# Results for crystals of space group Pmma that contain oxygen: band gap and formation energy

For 8 crystals of space group Pmma that contain oxygen, the band gap and formation energy were calculated with PBEsol using VASP. The results are tabulated below. The column for mean atomic mass came from the chemical formula alone, not from any calculation.

```
crystal    band gap (eV)  formation energy (eV/atom)  mean atomic mass (u)
InAu3O2             0.00                     -0.0782                122.95
TiWO4               0.00                     -2.4858                 49.28
NbVO4               0.00                     -2.4919                 34.64
TaVO4               0.00                     -2.5137                 49.31
LuHfNO2             1.01                     -2.5297                 79.89
KNaNb2O6            1.56                     -2.6128                 34.39
NaLaZr2O6           3.61                     -3.2917                 44.03
LaYAl2O6            3.93                     -3.4339                 37.78
```

Crystals with a higher formation energy mostly had a smaller band gap.